This table records the calculated lattice parameter a and lattice parameter b for 8 crystals of space group Pna2_1. All calculations were done with r2SCAN in GPAW.

```json
[
  {"crystal": "LiInSe2", "a (Å)": 7.26, "b (Å)": 8.4860},
  {"crystal": "LiAlSe2", "a (Å)": 6.86, "b (Å)": 8.3060},
  {"crystal": "LiGaSe2", "a (Å)": 6.89, "b (Å)": 8.3022},
  {"crystal": "AlAgO2", "a (Å)": 5.41, "b (Å)": 6.9885},
  {"crystal": "ZnSiN2", "a (Å)": 5.24, "b (Å)": 6.2505},
  {"crystal": "WMoC", "a (Å)": 5.21, "b (Å)": 6.0712},
  {"crystal": "TiWC", "a (Å)": 5.24, "b (Å)": 6.0263},
  {"crystal": "VWC", "a (Å)": 5.12, "b (Å)": 5.9356}
]
```

In this set, the lattice parameter a was largest for LiInSe2, with 7.26 Å, and smallest for VWC, with 5.12 Å. Across the table, the lattice parameter a was generally larger for crystals whose lattice parameter b was larger. Against this tendency, LiAlSe2 had a larger lattice parameter b than LiGaSe2 (8.3060 Å against 8.3022 Å) but a lattice parameter a that was smaller (6.86 Å against 6.89 Å).